For 11 crystals that contain selenium, Fermi velocity and density of states near the Fermi level were calculated with PBE using GPAW. The results are given below. Relaxation of the structures had been done separately with rev-vdW-DF2.

\begin{tabular}{lrrr}
\hline
crystal & structure & mean Fermi velocity (×10⁵ m/s) & DOS within 0.2 eV of the Fermi level (states/eV per atom) \\
\hline
ZnCdSeS & Amm2 & 3.8 & 0.20 \\
ZnPbSeS & Amm2 & 3.5 & 0.27 \\
GeSe2 & CdI2 type & 3.2 & 0.29 \\
ZnGeSeS & Amm2 & 4.7 & 0.30 \\
GePbSeC & P3m1 & 8.0 & 0.34 \\
TiPbSeC & P3m1 & 5.9 & 0.43 \\
Fe2SeS & P4mm & 2.7 & 0.63 \\
ZnFeSe2 & P-4m2 & 1.5 & 0.79 \\
Cr2TeSe & P4mm & 2.2 & 0.80 \\
FeNiSe2 & P-4m2 & 2.5 & 0.82 \\
Co2SeS & P4mm & 2.2 & 1.18 \\
\hline
\end{tabular}

Density of states near the Fermi level and Fermi velocity tend to move in opposite directions here. Crystals with a higher density of states near the Fermi level mostly show a lower Fermi velocity. The tendency does not hold for GePbSeC compared with ZnCdSeS. With density of states near the Fermi level values of 0.34 states/eV per atom and 0.20 states/eV per atom, their Fermi velocities are 8.0 ×10⁵ m/s and 3.8 ×10⁵ m/s, so the Fermi velocity of GePbSeC is higher.

TiPbSeC and ZnPbSeS also depart from the tendency. TiPbSeC has the higher density of states near the Fermi level, 0.43 states/eV per atom compared with 0.27 states/eV per atom, but its Fermi velocity of 5.9 ×10⁵ m/s is higher than the 3.5 ×10⁵ m/s of ZnPbSeS. Mean density of states near the Fermi level: 0.31 states/eV per atom for the 3 crystals that contain germanium, 0.64 states/eV per atom for the remaining ones. The density of states near the Fermi level ranges from 0.20 states/eV per atom for ZnCdSeS to 1.18 states/eV per atom for Co2SeS.